# Shear modulus, elastic constant C11, maximum zone-centre phonon frequency without LO shift and linear thermal expansion coefficient at 300 K of crystals that contain hydrogen

Each row is one of 15 crystals that contain hydrogen. The shear modulus, elastic constant C11, maximum zone-centre phonon frequency without LO shift and linear thermal expansion coefficient at 300 K come from calculations with PET-OMAD-S. The program was UPET.

| crystal | shear modulus (GPa) | C11 (GPa) | max. phonon at Γ, no LO shift (cm⁻¹) | linear thermal expansion at 300 K (×10⁻⁶/K) |
|---|---|---|---|---|
| BaH2 (fluorite) | 19.41 | 52.1 | 766.2 | 15.64 |
| BaHI (P4/nmm) | 15.97 | 46.8 | 784.9 | 25.77 |
| NiH (rock salt) | 104.88 | 353.0 | 792.9 | 7.76 |
| CaH2 (fluorite) | 32.99 | 92.1 | 957.0 | 16.79 |
| SrIn2H2 (P-3m1) | 23.55 | 90.1 | 1088.0 | 13.38 |
| SrAlSiH (P3m1) | 40.44 | 137.6 | 1178.8 | 15.64 |
| ScH2 (fluorite) | 58.29 | 154.6 | 1193.4 | 7.25 |
| KMgH3 (cubic perovskite) | 31.84 | 71.9 | 1217.9 | 16.06 |
| BaAlGeH (P3m1) | 35.46 | 114.7 | 1229.0 | 15.20 |
| SrAl2H2 (P-3m1) | 34.72 | 113.2 | 1278.3 | 22.64 |
| VH2 (fluorite) | 43.05 | 206.1 | 1391.0 | 10.12 |
| NaHF2 (R-3m) | 11.34 | 40.8 | 1715.2 | 33.06 |
| Sr2RuH6 (Fm-3m) | 30.13 | 96.6 | 1770.6 | 17.11 |
| LiHF2 (R-3m) | 21.64 | 70.1 | 1799.1 | 37.49 |
| CaGeBH (P3m1) | 76.47 | 240.1 | 2021.7 | 6.89 |

The largest linear thermal expansion coefficient at 300 K belongs to LiHF2, with 37.49 ×10⁻⁶/K. The smallest linear thermal expansion coefficient at 300 K belongs to CaGeBH, with 6.89 ×10⁻⁶/K. On the whole, a crystal with a higher shear modulus has a smaller linear thermal expansion coefficient at 300 K. This is a tendency, not a law. Compare SrAl2H2 and BaH2. SrAl2H2 has the higher shear modulus, 34.72 GPa against 19.41 GPa. But its linear thermal expansion coefficient at 300 K, 22.64 ×10⁻⁶/K, is larger than the 15.64 ×10⁻⁶/K of BaH2.